**Band gaps across crystals of space group R3m**

LDA calculations in GPAW gave the band gaps listed here for 11 crystals of space group R3m. All crystal structures had been relaxed with another method, r2SCAN, before these runs. Unlike the other columns, the mean atomic mass is taken from the formula.

| crystal | mean atomic mass (u) | band gap (eV) |
|---|---|---|
| Al2O3 | 20 | 4.22 |
| HfSiGe4N8 | 44 | 1.89 |
| Ga2O3 | 37 | 1.89 |
| RbS3Cl | 43 | 1.46 |
| IrHS2 | 64 | 1.23 |
| ZnCdSeS | 72 | 0.86 |
| Zn3HgSeS3 | 71 | 0.84 |
| In2O3 | 56 | 0.50 |
| Ti2TaNbC4 | 52 | 0.00 |
| TaWSiC | 101 | 0.00 |
| ZnSnN2 | 53 | 0.00 |

Where the band gap is larger, the mean atomic mass is usually lower. ZnCdSeS goes against this: its band gap is larger than that of Ti2TaNbC4 (0.86 eV against 0.00 eV), yet its mean atomic mass is higher (72 u against 52 u). With one element replaced by the next in its group, the band gap goes down each time: Al2O3 4.22 eV, Ga2O3 1.89 eV, In2O3 0.50 eV. Mean band gap: 2.20 eV for the 3 crystals that contain oxygen, 0.78 eV for the others.